# Table of elastic constant C11, volume per atom, elastic constant C12 and elastic constant C44 for crystals that contain titanium

The table lists the elastic constant C11, volume per atom, elastic constant C12 and elastic constant C44 of 12 crystals that contain titanium. All values were calculated with PET-OMAD-S in UPET 0.3.1.

| crystal | structure | C11 (GPa) | volume per atom (Å³) | C12 (GPa) | C44 (GPa) |
|---|---|---|---|---|---|
| Ti2Ag | I4/mmm | 165 | 16.525 | 40 | 66 |
| TiAl2 | fluorite | 81 | 19.375 | 61 | 17 |
| Ti3MoN4 | P-6m2 | 528 | 9.484 | 122 | 170 |
| TiRh3 | Cu3Au type | 349 | 13.685 | 176 | 173 |
| Hf4TiTa5Si6 | P3 | 298 | 16.480 | 143 | 58 |
| Zr2Ti4NbN7 | R-3m | 435 | 10.162 | 136 | 189 |
| TiNbAl4CuRu | P-4m2 | 165 | 14.760 | 154 | 35 |
| Ba2HfTiO6 | Fm-3m | 303 | 13.389 | 96 | 103 |
| TiC | zinc blende | 208 | 12.857 | 141 | 66 |
| Ti3InGe | Pm-3m | 233 | 20.364 | 28 | 7 |
| TiWMo2Si8 | I-4m2 | 383 | 13.412 | 51 | 160 |
| TiN | rock salt | 595 | 9.280 | 127 | 132 |

The largest volume per atom belongs to Ti3InGe, with 20.364 Å³. The smallest volume per atom belongs to TiN, with 9.280 Å³. In most cases, a higher elastic constant C11 goes with a smaller volume per atom. There may be exceptions. An exception is TiRh3. Its elastic constant C11 is higher than that of TiC, at 349 GPa against 208 GPa. Its volume per atom is larger, though, at 13.685 Å³ against 12.857 Å³. The 3 crystals that contain nitrogen have a mean volume per atom of 9.642 Å³. For the rest, the mean is 15.650 Å³.